Calculated band gaps for crystals that contain cadmium

I ran PBE+U calculations in GPAW 26.7.0 for 10 crystals that contain cadmium. The table gives their band gaps. The crystal structures had been relaxed beforehand with PBEsol, a different method from the one used here. Mean atomic mass needs no calculation here. The formula alone gives it.

```
crystal    structure  band gap (eV)  mean atomic mass (u)
V2Cd2O7         C2/m           2.63                 39.88
V2ZnCdO7          C2           2.60                 35.61
Cd2GeSnO6         R3           0.84                 51.22
CdNiO4          Imma           0.30                 39.18
MgCd5O6         P31m           0.26                 56.86
CaCd5O6        P-62m           0.18                 58.18
Cd5SnO6         P31m           0.00                 64.73
CdFePb2O4       Pmmm           0.00                 80.83
Cd5CuO6         P31m           0.00                 60.13
CdCoO3        P4/mmm           0.00                 43.87
```

Crystals with a larger band gap mostly have a lower mean atomic mass. It is a tendency, not a strict rule. Compare CaCd5O6 with CdCoO3. CaCd5O6 has the larger band gap of the two, 0.18 eV against 0.00 eV. Its mean atomic mass is still higher, 58.18 u against 43.87 u.